Calculated volume per atom and density of states near the Fermi level for crystals of four elements

For 19 crystals of four elements, volume per atom and density of states near the Fermi level were calculated with PBEsol in VASP and are given in the table.

```
crystal      structure  volume per atom (Å³)  DOS within 0.2 eV of the Fermi level (states/eV per atom)
Nb2V2CN3          Cmmm                   9.7                                                       0.57
Sc2ZnGeO6       P4/mmm                  10.5                                                       0.14
ZrTiTaN3          P3m1                  10.5                                                       0.40
La2NiSiO6       P4/mmm                  10.8                                                       0.16
Zr2HfNbN4          R3m                  11.3                                                       0.37
CoNi2Cu4Pt      P4/mmm                  11.5                                                       1.25
Mg2MoC2F         P-6m2                  12.1                                                       0.55
ScTiBi2O6         Amm2                  13.4                                                       0.32
CeLu2YO6           R32                  13.8                                                       0.76
Si3GeSnC3         P3m1                  13.9                                                       0.15
ZrSi3SnC3         P3m1                  14.4                                                       0.29
Zn2InPO2        I4/mmm                  14.7                                                       0.13
Pt2Ir2Si3Ge         Pm                  14.8                                                       0.14
ZrHfMo2Si4        Pmm2                  16.1                                                       0.55
Sr2RuS2O2         Imm2                  17.8                                                       0.43
LiLaGeP2          Pmmm                  18.8                                                       0.30
LuMgScGe2         Cmmm                  19.7                                                       0.30
Hf5Ge2SnC2         R3m                  19.9                                                       0.51
Ga3SbAs2P2          Cm                  21.8                                                       0.08
```

- The largest volume per atom was found for Ga3SbAs2P2, at 21.8 Å³. The smallest volume per atom was that of Nb2V2CN3, at 9.7 Å³.
- No clear relation between volume per atom and density of states near the Fermi level was found in this table.
- CeLu2YO6 and Si3GeSnC3 had nearly the same volume per atom (13.8 Å³ and 13.9 Å³) but clearly different density of states near the Fermi level: 0.76 states/eV per atom against 0.15 states/eV per atom.